This covers 7 films with (110) faces that contain ruthenium. The density of states near the Fermi level and maximum atomic spin moment in the table were all obtained from r2SCAN calculations in the unnamed plane-wave code. Structural relaxation was done separately, with PBEsol, before any of these values were calculated.

```
crystal            crystal structure                     film  DOS within 0.2 eV of the Fermi level (states/eV per atom)  max. spin moment of an atom (μB)
Al6Co4Ni5Ru5(110)                  –  10 Å, Co at the surface                                                        0.6                              2.17
Ta2CoRu(110)                  P4/mmm                    6.4 Å                                                        0.6                              1.65
CoRu2Sn(110)                 Heusler                    6.5 Å                                                        0.8                              2.41
Fe2NiRu(110)                  P4/mmm                    6.3 Å                                                        0.9                              3.22
Ni5Pd3Ru2(110)                     –   9 Å, Ru at the surface                                                        1.0                              2.02
CoNiRu2(110)                    Pmmm                    6.3 Å                                                        1.0                              1.79
CoNiPtRu(110)                   P4mm                    5.6 Å                                                        1.1                              2.10
```

The maximum atomic spin moment ranges from 1.65 μB for Ta2CoRu(110) up to 3.22 μB for Fe2NiRu(110). There's no clear trend linking the maximum atomic spin moment to the density of states near the Fermi level among these crystals.